Crystals that contain oxygen: calculated band gap, formation energy and mean nearest-neighbour distance

Listed below are 10 crystals that contain oxygen together with their band gap, formation energy and mean nearest-neighbour distance. These values were obtained from calculations with PBEsol performed in VASP 6.6.1.

| crystal | band gap (eV) | formation energy (eV/atom) | mean nearest-neighbour distance (Å) |
|---|---|---|---|
| CoPtSeO (R3m) | 0.000 | -0.3446 | 2.049 |
| Zn3Cd2O5 (I-4m2) | 0.000 | -1.2776 | 2.043 |
| CsGaTeO (Pmm2) | 0.000 | -1.0165 | 2.373 |
| Li4VO4 (I-4) | 0.000 | -2.1199 | 1.824 |
| MnO (R-3m) | 0.888 | -1.2873 | 2.184 |
| BaNaHfBiO6 (F-43m) | 1.477 | -2.3309 | 2.228 |
| Zn2SiSnO6 (P2_1/c) | 2.144 | -1.8752 | 1.870 |
| Ti2Bi2O7 (Fd-3m) | 2.636 | -2.3075 | 2.043 |
| La3TaO7 (Cmcm) | 3.384 | -3.4682 | 2.151 |
| ScAl2GaO6 (Pm) | 3.408 | -2.8758 | 1.860 |

Ordering the crystals by formation energy did not bring their mean nearest-neighbour distance into any evident pattern. The mean nearest-neighbour distance ranged from 1.824 Å for Li4VO4 to 2.373 Å for CsGaTeO.